Calculated mean nearest-neighbour distance and surface energy for films with (110) faces

This report covers 11 films with (110) faces. Their mean nearest-neighbour distance and surface energy were obtained from MEAM calculations carried out with LAMMPS 22 Jul 2025.

```
crystal       crystal structure    film  mean nearest-neighbour distance (Å)  surface energy (J/m²)
AlCoNi(110)        half-Heusler   3.9 Å                                2.403                   1.03
Cu(110)                     fcc   3.9 Å                                2.442                   1.41
Al2CoNi(110)             P4/mmm   8.0 Å                                2.421                   1.50
Ni2Cu3(110)              I4/mmm   3.5 Å                                2.441                   1.53
MnCo(110)             CsCl type   7.9 Å                                2.429                   1.67
NiCu(110)                  C2/m   9.5 Å                                2.459                   1.75
AlCo(110)             CsCl type  10.1 Å                                2.422                   1.77
Ni4W(110)                  I4/m   4.0 Å                                2.433                   2.00
TiAlNi2(110)            Heusler   6.2 Å                                2.486                   2.01
Co2Pd(110)               I4/mmm   9.2 Å                                2.471                   2.15
Rh(110)                     fcc  10.7 Å                                2.683                   2.92
```

There is a tendency in the table: a higher surface energy mostly comes with a larger mean nearest-neighbour distance. The tendency does not hold for AlCo(110) and Cu(110). The surface energy of AlCo(110) is higher, 1.77 J/m² compared with 1.41 J/m², but its mean nearest-neighbour distance, 2.422 Å, is smaller than that of Cu(110), 2.442 Å. The mean nearest-neighbour distance spans the range from 2.403 Å for AlCoNi(110) to 2.683 Å for Rh(110).